# Computed values of Poisson's ratio, elastic constant C13, elastic constant C44 and longitudinal speed of sound for crystals of three elements

Calculations with PBEsol, run in GPAW, provide the Poisson's ratio, elastic constant C13, elastic constant C44 and longitudinal speed of sound of the 19 crystals of three elements listed below.

```
crystal   structure  Poisson's ratio  C13 (GPa)  C44 (GPa)  longitudinal speed of sound (km/s)
Tl3IBr2       P-6m2           0.3676       18.6       12.7                                 2.0
Na3AsS4     P-42_1c           0.3503       15.4        3.9                                 3.7
BeCd2Se3       P3m1           0.3498       41.9       16.9                                 3.9
K6SeS2       I4/mmm           0.2885       12.1        8.7                                 4.0
Zn2TeSe        P3m1           0.3051       32.3       21.0                                 4.0
ZrHfZn         I4mm           0.3164      100.6       86.5                                 4.3
NaYS2          R-3m           0.2318       25.6       27.0                                 5.3
GaAlAs2       I-42d           0.2626       53.1       52.0                                 5.3
LiYS2          R-3m           0.2412       26.3       25.4                                 5.4
TaNbGa6      P4/mmm           0.2282       65.5       85.2                                 5.4
BAsO4           I-4           0.1894       45.2       49.4                                 5.5
NiPtRu2       P-6m2           0.3404      205.1       81.2                                 5.5
Ru4SiGe3         R3           0.3016      119.2       79.4                                 5.8
TaNbC         P-3m1           0.3020      138.5       88.9                                 5.9
Si4GeSn       I-4m2           0.2357       52.8       59.8                                 6.2
ScIn3O6          R3           0.3282      118.3       66.4                                 6.4
Al3As2N       I-4m2           0.2909       73.2       52.7                                 6.4
ZrGeO4        I-4m2           0.3610      138.9       40.0                                 7.1
MgGeN2        I-42d           0.2888      138.6      133.4                                 7.7
```

The elastic constant C13 ranges from 12.1 GPa for K6SeS2 to 205.1 GPa for NiPtRu2. A higher elastic constant C44 is usually accompanied by a higher elastic constant C13 in this table.

Not every crystal fits. TaNbGa6 has a higher elastic constant C44 than ZrGeO4 (85.2 GPa against 40.0 GPa), but a lower elastic constant C13 (65.5 GPa against 138.9 GPa). For the 4 crystals that contain sulfur, the elastic constant C13 averages 19.9 GPa. The other crystals have a mean value of 89.5 GPa.